# Films with (11-20) faces: surface energy and mean nearest-neighbour distance

The table below lists surface energy and mean nearest-neighbour distance for 16 films with (11-20) faces. All values were calculated with PET-OMat-S in UPET 0.3.1.

```
crystal           crystal structure    film  surface energy (J/m²)  mean nearest-neighbour distance (Å)
ZrHf(11-20)                 WC type   9.5 Å                    1.8                               3.0725
TaP(11-20)                  WC type   9.9 Å                    2.4                               2.5084
NbVC2(11-20)                  P-6m2   5.9 Å                    2.3                               2.0045
Ni(11-20)                       hcp   7.5 Å                    2.4                               2.3753
GaInP2(11-20)                  P3m1   4.0 Å                    0.4                               2.3695
TiS(11-20)                  WC type   6.5 Å                    1.4                               2.4192
InN(11-20)                 wurtzite   7.2 Å                    1.3                               2.1238
CoTe(11-20)               NiAs type   5.9 Å                    0.6                               2.4945
CoCu2Ag(11-20)                 P3m1   5.2 Å                    1.3                               2.4562
Zn2SeS(11-20)                  P3m1   4.0 Å                    0.2                               2.3187
GaInSbP(11-20)                 P3m1   8.4 Å                    0.2                               2.5222
ZrTiGe2(11-20)                P-6m2   5.9 Å                    1.6                               2.5709
CoCuSi4(11-20)                 R-3m   3.8 Å                    1.2                               2.3304
Si3SnC4(11-20)                 P3m1   6.4 Å                    1.9                               1.8539
CdTe(11-20)                wurtzite  11.7 Å                    0.2                               2.8243
Si2GeSnC2(11-20)               P3m1   5.3 Å                    0.9                               1.9743
```

The mean nearest-neighbour distance of ZrHf(11-20) is the largest here, 3.0725 Å. The mean nearest-neighbour distance of Si3SnC4(11-20) is the smallest, 1.8539 Å. Knowing the surface energy of a crystal here tells you little about its mean nearest-neighbour distance.